The table lists volume per atom and density for 6 crystals of space group P6_3/mmc, calculated with PBEsol+D4 in GPAW. The mean atomic mass is not a calculated result. It follows from the formula.

| crystal | volume per atom (Å³) | mean atomic mass (u) | density (g/cm³) |
|---|---|---|---|
| Cu | 11.21 | 63.55 | 9.41 |
| MoTe2 | 23.17 | 117.05 | 8.39 |
| WS2 | 16.91 | 82.65 | 8.12 |
| TaS2 | 17.89 | 81.69 | 7.58 |
| C | 5.57 | 12.01 | 3.58 |
| Al | 15.85 | 26.98 | 2.83 |

The volume per atom ranges from 5.57 Å³ for C to 23.17 Å³ for MoTe2. A higher mean atomic mass tends to go with a larger volume per atom in this set. Counterexample: Cu, mean atomic mass 63.55 u, volume per atom 11.21 Å³, against Al, mean atomic mass 26.98 u, volume per atom 15.85 Å³. The mean atomic mass is higher for Cu, the volume per atom smaller.